Below, 16 films that contain cobalt are listed together with their mean nearest-neighbour distance, surface energy, net spin moment per atom and density of states near the Fermi level. All values were computed in VASP with PBE.

```json
[
  {"crystal": "LiCoO2(110)", "crystal structure": "P4/mmm", "film": "4.2 Å", "mean nearest-neighbour distance (Å)": 1.899, "surface energy (J/m²)": 0.347, "net moment per atom (μB)": 0.72, "DOS within 0.2 eV of the Fermi level (states/eV per atom)": 0.563},
  {"crystal": "BaCo2As2(101)", "crystal structure": "I4/mmm", "film": "7.6 Å", "mean nearest-neighbour distance (Å)": 2.480, "surface energy (J/m²)": 0.761, "net moment per atom (μB)": 0.00, "DOS within 0.2 eV of the Fermi level (states/eV per atom)": 0.571},
  {"crystal": "AlCoAg(11-20)", "crystal structure": "P3m1", "film": "7.0 Å", "mean nearest-neighbour distance (Å)": 2.478, "surface energy (J/m²)": 1.117, "net moment per atom (μB)": 0.48, "DOS within 0.2 eV of the Fermi level (states/eV per atom)": 0.754},
  {"crystal": "ZnCo(10-10)", "crystal structure": "NiAs type", "film": "6.8 Å", "mean nearest-neighbour distance (Å)": 2.453, "surface energy (J/m²)": 1.126, "net moment per atom (μB)": 0.69, "DOS within 0.2 eV of the Fermi level (states/eV per atom)": 0.905},
  {"crystal": "Al2CoAg(110)", "crystal structure": "P4/mmm", "film": "6.1 Å", "mean nearest-neighbour distance (Å)": 2.550, "surface energy (J/m²)": 1.435, "net moment per atom (μB)": 0.15, "DOS within 0.2 eV of the Fermi level (states/eV per atom)": 0.628},
  {"crystal": "AlCoCu(11-20)", "crystal structure": "P3m1", "film": "4.0 Å", "mean nearest-neighbour distance (Å)": 2.423, "surface energy (J/m²)": 1.543, "net moment per atom (μB)": 0.48, "DOS within 0.2 eV of the Fermi level (states/eV per atom)": 0.828},
  {"crystal": "FeCoPd(100)", "crystal structure": "I4mm", "film": "5.6 Å", "mean nearest-neighbour distance (Å)": 2.445, "surface energy (J/m²)": 1.615, "net moment per atom (μB)": 1.73, "DOS within 0.2 eV of the Fermi level (states/eV per atom)": 0.832},
  {"crystal": "VAlCoCu(110)", "crystal structure": "P4mm", "film": "3.9 Å", "mean nearest-neighbour distance (Å)": 2.355, "surface energy (J/m²)": 1.802, "net moment per atom (μB)": 0.00, "DOS within 0.2 eV of the Fermi level (states/eV per atom)": 1.093},
  {"crystal": "CoNiPd(100)", "crystal structure": "I4mm", "film": "5.3 Å", "mean nearest-neighbour distance (Å)": 2.417, "surface energy (J/m²)": 1.869, "net moment per atom (μB)": 0.97, "DOS within 0.2 eV of the Fermi level (states/eV per atom)": 1.311},
  {"crystal": "AlCo(010)", "crystal structure": "C2/m", "film": "7.7 Å", "mean nearest-neighbour distance (Å)": 2.440, "surface energy (J/m²)": 2.032, "net moment per atom (μB)": 0.37, "DOS within 0.2 eV of the Fermi level (states/eV per atom)": 0.950},
  {"crystal": "CoNiPt(100)", "crystal structure": "Imm2", "film": "6.6 Å", "mean nearest-neighbour distance (Å)": 2.475, "surface energy (J/m²)": 2.087, "net moment per atom (μB)": 1.04, "DOS within 0.2 eV of the Fermi level (states/eV per atom)": 1.206},
  {"crystal": "FeCo(010)", "crystal structure": "Cmmm", "film": "12.1 Å", "mean nearest-neighbour distance (Å)": 2.426, "surface energy (J/m²)": 2.255, "net moment per atom (μB)": 2.22, "DOS within 0.2 eV of the Fermi level (states/eV per atom)": 0.941},
  {"crystal": "Fe3Co2Ni(010)", "crystal structure": "Cmmm", "film": "17.5 Å", "mean nearest-neighbour distance (Å)": 2.439, "surface energy (J/m²)": 2.295, "net moment per atom (μB)": 2.07, "DOS within 0.2 eV of the Fermi level (states/eV per atom)": 0.980},
  {"crystal": "CoIr(11-20)", "crystal structure": "R-3m", "film": "4.0 Å", "mean nearest-neighbour distance (Å)": 2.447, "surface energy (J/m²)": 2.596, "net moment per atom (μB)": 0.91, "DOS within 0.2 eV of the Fermi level (states/eV per atom)": 1.596},
  {"crystal": "Fe4Co(001)", "crystal structure": "I4/mmm", "film": "21.4 Å", "mean nearest-neighbour distance (Å)": 2.451, "surface energy (J/m²)": 2.615, "net moment per atom (μB)": 2.43, "DOS within 0.2 eV of the Fermi level (states/eV per atom)": 0.849},
  {"crystal": "Co3Ir(110)", "crystal structure": "Cmc2_1", "film": "13.1 Å", "mean nearest-neighbour distance (Å)": 2.486, "surface energy (J/m²)": 2.675, "net moment per atom (μB)": 1.47, "DOS within 0.2 eV of the Fermi level (states/eV per atom)": 1.195}
]
```

- Surface energy and density of states near the Fermi level are positively correlated in this set: crystals whose surface energy is higher mostly have a higher density of states near the Fermi level.
- The trend does not hold for Fe4Co(001) and CoNiPd(100). Although the surface energy of Fe4Co(001), 2.615 J/m², is higher than that of CoNiPd(100), 1.869 J/m², the density of states near the Fermi level of Fe4Co(001) (0.849 states/eV per atom) is lower than that of CoNiPd(100) (1.311 states/eV per atom).
- Separating the 3 crystals that contain nickel from the others gives mean densities of states near the Fermi level of 1.166 states/eV per atom and 0.900 states/eV per atom, respectively.